The formation energy and volume per atom were calculated for 9 crystals that contain tungsten. The method is r2SCAN. The program is VASP 6.6.1.

```json
[
  {"crystal": "Sr2MgWO6 (P4/mbm)", "formation energy (eV/atom)": -2.8523, "volume per atom (Å³)": 12.68},
  {"crystal": "Al3WMo2O12 (C2/m)", "formation energy (eV/atom)": -2.6842, "volume per atom (Å³)": 10.00},
  {"crystal": "KWO3 (cubic perovskite)", "formation energy (eV/atom)": -2.3398, "volume per atom (Å³)": 12.18},
  {"crystal": "ZrHfW2N4 (I-4m2)", "formation energy (eV/atom)": -0.8987, "volume per atom (Å³)": 10.93},
  {"crystal": "W3MoSi8 (P2/m)", "formation energy (eV/atom)": -0.3447, "volume per atom (Å³)": 13.42},
  {"crystal": "NbW2Si3Ge3 (I4mm)", "formation energy (eV/atom)": -0.1512, "volume per atom (Å³)": 14.60},
  {"crystal": "W3PN2 (P-62c)", "formation energy (eV/atom)": 0.0124, "volume per atom (Å³)": 11.79},
  {"crystal": "W2MoSe9 (Cmmm)", "formation energy (eV/atom)": 0.1253, "volume per atom (Å³)": 32.24},
  {"crystal": "WP2 (Pa-3)", "formation energy (eV/atom)": 0.3848, "volume per atom (Å³)": 17.27}
]
```

Crystals with a higher formation energy mostly have a larger volume per atom. The tendency does not hold for ZrHfW2N4 and Sr2MgWO6. The formation energy of ZrHfW2N4 is higher (-0.8987 eV/atom, against -2.8523 eV/atom for Sr2MgWO6). Its volume per atom is smaller (10.93 Å³, against 12.68 Å³). The trend likewise fails for W3PN2 and W3MoSi8. With 0.0124 eV/atom, W3PN2 has a higher formation energy than W3MoSi8 at -0.3447 eV/atom. But W3PN2 has a smaller volume per atom: 11.79 Å³ against 13.42 Å³. The volume per atom is largest for W2MoSe9 (32.24 Å³) and smallest for Al3WMo2O12 (10.00 Å³).